**Minimum direct gap and electron affinity in films with (11-20) faces**

This table gives calculated minimum direct gap and electron affinity of 10 films with (11-20) faces. The calculations were done with vdW-DF2 in SIESTA. Structure relaxation had been done beforehand with PBEsol.

```
crystal            crystal structure   film  minimum direct gap (eV)  electron affinity (eV)
Sc3C2F(11-20)                  P-3m1  5.0 Å                     0.29                    2.87
GaInN2(11-20)                   P3m1  8.4 Å                     0.73                    4.92
Al2Ga2InP5(11-20)                R3m  5.9 Å                     0.73                    4.89
ZnCd2HgO4(11-20)                P3m1  6.9 Å                     0.85                    5.12
AlIn4Sb5(11-20)                  R3m  9.1 Å                     0.88                    3.87
AlGaInN3(11-20)                 P3m1  8.1 Å                     1.00                    4.54
Al3SbAs2(11-20)                 P3m1  8.3 Å                     1.38                    4.07
GaInSbAs(11-20)                  R3m  4.3 Å                     1.55                    3.79
InGaZnO4(11-20)                  R3m  8.3 Å                     1.60                    4.92
CsKBr2(11-20)                  P-3m1  9.4 Å                     4.00                    1.70
```

Across these crystals, the minimum direct gap varies without a clear dependence on the electron affinity. ZnCd2HgO4(11-20) has the largest electron affinity in the table (5.12 eV), and CsKBr2(11-20) has the smallest electron affinity (1.70 eV). Splitting the table by whether the crystals contain gallium gives a mean electron affinity of 4.61 eV for those 5 and 3.53 eV for the others.